Aluminium-doped crystals: maximum gap near the Fermi level and substitution energy

The table lists the maximum gap near the Fermi level and substitution energy of 11 aluminium-doped crystals. The values were calculated with PBEsol in ABINIT 10.8.3.

| crystal | crystal structure | defect | max. gap near the Fermi level (eV) | substitution energy (eV) |
|---|---|---|---|---|
| Li2SiO3 | Cmc2_1 | Al-doped, cell of 36 atoms | 5.03 | 2.81 |
| TiO2 | P4_2/mnm | Al-doped, +1.2% biaxial strain in the (001) plane, cell of 24 atoms | 1.89 | 2.66 |
| TiSiC2 | P3m1 | Al-doped, cell of 36 atoms | 1.15 | 1.50 |
| Si5GeN8 | Pm | Al-doped, cell of 28 atoms | 3.76 | 1.48 |
| SiSnC2 | P3m1 | Al-doped, cell of 36 atoms | 0.88 | 0.81 |
| SiGe | wurtzite | Al-doped, cell of 36 atoms | 0.30 | 0.38 |
| ZnSiN2 | R3m | Al-doped, cell of 28 atoms | 1.01 | -0.58 |
| ZnBeO2 | I-42d | Al-doped, cell of 32 atoms | 2.80 | -1.18 |
| Mg3Zn2O5 | C2/m | Al-doped, cell of 30 atoms | 2.48 | -1.36 |
| WSnO5 | Pmc2_1 | Al-doped, cell of 28 atoms | 0.65 | -1.93 |
| SiCO4 | C222_1 | Al-doped, cell of 24 atoms | 6.23 | -2.91 |

These crystals show no clear trend in the maximum gap near the Fermi level with the substitution energy.